Using VASP at the PBE level, I obtained the ionisation energy and minimum direct gap for 17 films with (010) faces that contain oxygen, as tabulated below.

```
crystal         crystal structure                    film  ionisation energy (eV)  minimum direct gap (eV)
HfGeN2O(010)                   Cc                   9.3 Å                    4.46                     1.59
Mg4CdO5(010)                 Immm                   8.8 Å                    5.00                     2.13
TiSnPb2O6(010)               Amm2                  16.0 Å                    5.29                     2.17
Y2O3(010)                    Pbcn                   8.7 Å                    5.30                     2.70
Pb2O3(010)                 P2_1/c                   5.8 Å                    5.65                     1.25
NaAlO2(010)                Pna2_1                   7.1 Å                    5.68                     3.04
ZnCdO2(010)                Pmc2_1                   6.1 Å                    5.84                     0.95
LaTaO4(010)                Cmc2_1                  22.5 Å                    6.09                     3.47
Zn2SnO4(010)                 Pbam                  14.6 Å                    6.20                     1.20
ScHO2(010)                   Pnma                   6.5 Å                    6.25                     4.25
AlInO3(010)                    Cc                   9.2 Å                    6.56                     2.02
TaAlO4(010)                  Pbcn                  17.1 Å                    6.95                     3.28
ZrHfO4(010)                     –  10 Å, O at the surface                    7.04                     3.44
ZrTiO4(010)                    Pc                  10.0 Å                    7.16                     2.94
Ga2SiGeO7(010)                 Cm                   8.1 Å                    7.35                     2.00
GeSnO4(010)              P2_12_12                  10.2 Å                    7.45                     1.40
TaGaO4(010)                Pmc2_1                  10.0 Å                    7.56                     2.91
```

Sorting the crystals by minimum direct gap reveals no clear pattern in the ionisation energy. Among the crystals, 3 contain tantalum. Their mean minimum direct gap is 3.22 eV, compared with 2.22 eV for the others. In terms of minimum direct gap, ScHO2(010) (4.25 eV) and ZnCdO2(010) (0.95 eV) mark the two ends of the set.